For 17 films with (010) faces, the mean nearest-neighbour distance, work function and density of states near the Fermi level given below were calculated at the PBEsol level using VASP 6.6.1.

\begin{tabular}{lrrrrr}
\hline
crystal & crystal structure & film & mean nearest-neighbour distance (Å) & work function (eV) & DOS within 0.2 eV of the Fermi level (states/eV per atom) \\
\hline
AgAu2(010) & Immm & 6.1 Å & 2.846 & 4.986 & 0.3 \\
NbW4(010) & Fmmm & 6.7 Å & 2.698 & 4.883 & 0.9 \\
Pt2Mo(010) & Immm & 7.9 Å & 2.690 & 4.994 & 1.0 \\
Ag2W3(010) & Fmmm & 8.9 Å & 2.677 & 4.746 & 0.8 \\
WMo(010) & Cmme & 8.9 Å & 2.658 & 4.779 & 0.8 \\
TaWSi2Ge2(010) & Amm2 & 9.3 Å & 2.590 & 4.342 & 0.6 \\
CuAuTe(010) & Cmcm & 8.9 Å & 2.554 & 4.278 & 0.3 \\
TiAl3CuPt(010) & Amm2 & 3.7 Å & 2.517 & 4.005 & 0.7 \\
CoTe2(010) & – & 9 Å, Te at the surface & 2.471 & 4.777 & 0.7 \\
Fe2Co2NiPt(010) & Amm2 & 5.5 Å & 2.467 & 4.890 & 1.2 \\
ZrRuP(010) & Pnma & 7.7 Å & 2.462 & 4.177 & 0.7 \\
Co4Rh(010) & Immm & 3.5 Å & 2.351 & 4.726 & 1.4 \\
NiAs2(010) & Pnnm & 11.5 Å & 2.308 & 4.879 & 0.5 \\
Ni2SiGe(010) & Pmc2\_1 & 5.7 Å & 2.261 & 4.431 & 0.6 \\
ZrTiN2(010) & Pmmn & 8.8 Å & 2.110 & 2.482 & 0.4 \\
Ti2CN(010) & Pmmn & 6.4 Å & 2.072 & 3.514 & 0.3 \\
WMoO5(010) & Amm2 & 5.6 Å & 1.856 & 3.621 & 0.3 \\
\hline
\end{tabular}

The work function ranges from 2.482 eV for ZrTiN2(010) to 4.994 eV for Pt2Mo(010). The table shows a tendency for mean nearest-neighbour distance and work function to increase together: where the mean nearest-neighbour distance is larger, the work function is mostly larger.

The tendency does not hold for TaWSi2Ge2(010) compared with NiAs2(010). Although the mean nearest-neighbour distance of TaWSi2Ge2(010) is larger, 2.590 Å as opposed to 2.308 Å, its work function of 4.342 eV is smaller than the 4.879 eV of NiAs2(010). Separating the table into the 3 crystals that contain titanium and the rest gives mean values of work function of 3.334 eV and 4.608 eV, respectively.